## Sheets that contain phosphorus: mean nearest-neighbour distance and band gap

The table below lists 8 sheets that contain phosphorus. For each crystal it gives the mean nearest-neighbour distance and band gap. All values were calculated with PBEsol in CP2K.

| crystal | mean nearest-neighbour distance (Å) | band gap (eV) |
|---|---|---|
| PbP | 2.67 | 0.67 |
| As5P | 2.44 | 0.26 |
| MnPSe3 | 2.32 | 0.00 |
| Sn2PNCl2 | 2.27 | 0.65 |
| Mn2P2Se5S | 2.26 | 0.00 |
| Mn2AsPS6 | 2.19 | 0.16 |
| MnPSeS2 | 2.18 | 0.00 |
| Mn2P2SeS5 | 2.16 | 0.00 |

Sn2PNCl2 and Mn2P2Se5S make an instructive pair. The mean nearest-neighbour distance is 2.27 Å for Sn2PNCl2 and 2.26 Å for Mn2P2Se5S. The band gap, however, is 0.65 eV for Sn2PNCl2 and 0.00 eV for Mn2P2Se5S. The mean nearest-neighbour distance and the band gap tend to move together. Where the mean nearest-neighbour distance is larger, the band gap is usually larger too. A few crystals may not follow this. The trend has exceptions, and MnPSe3 and Mn2AsPS6 are one example. MnPSe3 has a larger mean nearest-neighbour distance than Mn2AsPS6 (2.32 Å versus 2.19 Å). Still, the band gap of MnPSe3 is smaller (0.00 eV versus 0.16 eV). Now split the table into two groups. 5 crystals contain manganese. Their mean band gap is 0.03 eV. The remaining crystals have a mean band gap of 0.53 eV.